The values in the table are computed ones: the formation energy, mean nearest-neighbour distance and density of 9 crystals that contain arsenic, from LDA runs in SIESTA 5.4.2.

| crystal | formation energy (eV/atom) | mean nearest-neighbour distance (Å) | density (g/cm³) |
|---|---|---|---|
| Al4As3P (Cm) | -0.52 | 2.4049 | 3.443 |
| AlGa5As6 (P3m1) | -0.36 | 2.4430 | 5.075 |
| AlGa2InAs4 (Cm) | -0.32 | 2.4627 | 5.062 |
| Ga2InAs3 (Cm) | -0.29 | 2.4727 | 5.465 |
| InBAsN (Pmm2) | -0.28 | 1.8869 | 5.722 |
| Ga4SbAs3 (R3m) | -0.25 | 2.4637 | 5.433 |
| Ga5Sb2As2P (R3m) | -0.21 | 2.4663 | 5.305 |
| CdSnAsP (R3m) | -0.03 | 2.5243 | 5.340 |
| InIrAs (half-Heusler) | 0.02 | 2.6632 | 10.905 |

Sorted from the largest mean nearest-neighbour distance to the smallest mean nearest-neighbour distance, the list starts with InIrAs at 2.6632 Å and ends with InBAsN at 1.8869 Å. A higher formation energy is usually found in the crystals with a larger mean nearest-neighbour distance, although not in every case. Compare AlGa5As6 with InBAsN. Although AlGa5As6 has a larger mean nearest-neighbour distance (2.4430 Å versus 1.8869 Å), its formation energy is lower (-0.36 eV/atom versus -0.28 eV/atom). Likewise, Ga2InAs3 has a larger mean nearest-neighbour distance than Ga4SbAs3 (2.4727 Å and 2.4637 Å), whereas its formation energy, -0.29 eV/atom, is lower than the -0.25 eV/atom of Ga4SbAs3.

The volumes from LDA are usually slightly too small, which leaves the densities slightly too high.